**Crystals that contain selenium: minimum direct gaps**

Using TASK in VASP, the minimum direct gaps were calculated for 14 crystals that contain selenium, and these values make up the table below. The crystal structures used here had already been relaxed with HSE06+D3 before these calculations were carried out. The column for mean atomic mass follows from the formula alone and is therefore not a calculated result.

```json
[
  {"crystal": "H3SeC4", "structure": "P2_1/c", "mean atomic mass (u)": 16, "minimum direct gap (eV)": 3.039},
  {"crystal": "PH2SeC8F3", "structure": "P-1", "mean atomic mass (u)": 18, "minimum direct gap (eV)": 2.008},
  {"crystal": "SiSe2", "structure": "CdI2 type", "mean atomic mass (u)": 62, "minimum direct gap (eV)": 2.152},
  {"crystal": "Zr3HfSe12", "structure": "Cm", "mean atomic mass (u)": 87, "minimum direct gap (eV)": 1.318},
  {"crystal": "Bi4As2Se3", "structure": "P-3m1", "mean atomic mass (u)": 136, "minimum direct gap (eV)": 1.053},
  {"crystal": "H4SeCN2", "structure": "Pmc2_1", "mean atomic mass (u)": 15, "minimum direct gap (eV)": 3.994},
  {"crystal": "BiSe2", "structure": "C2/m", "mean atomic mass (u)": 122, "minimum direct gap (eV)": 1.476},
  {"crystal": "AsSe2", "structure": "C2", "mean atomic mass (u)": 78, "minimum direct gap (eV)": 2.152},
  {"crystal": "SeC", "structure": "Pnma", "mean atomic mass (u)": 45, "minimum direct gap (eV)": 3.718},
  {"crystal": "Bi4P2Se3", "structure": "P-3m1", "mean atomic mass (u)": 126, "minimum direct gap (eV)": 1.049},
  {"crystal": "H6SeC8", "structure": "P2_1", "mean atomic mass (u)": 12, "minimum direct gap (eV)": 2.952},
  {"crystal": "Se2C", "structure": "rutile", "mean atomic mass (u)": 57, "minimum direct gap (eV)": 3.272},
  {"crystal": "Se2C", "structure": "P4_2/mnm", "mean atomic mass (u)": 57, "minimum direct gap (eV)": 3.274},
  {"crystal": "In2TeSe", "structure": "P-3m1", "mean atomic mass (u)": 109, "minimum direct gap (eV)": 1.323}
]
```

At 3.994 eV, the minimum direct gap of H4SeCN2 is the largest in the table, whereas Bi4P2Se3 has the smallest minimum direct gap, with 1.049 eV. In most cases, the crystals with a higher mean atomic mass are the ones whose minimum direct gap is smaller, so the two properties tend to change in opposite directions. When SeC and H6SeC8 are compared, the tendency is reversed: SeC has the higher mean atomic mass, 45 u against 12 u, yet its minimum direct gap is larger, 3.718 eV against 2.952 eV. Taking only the 7 crystals that contain carbon, the mean minimum direct gap is 3.180 eV, while for the remaining crystals it is 1.503 eV.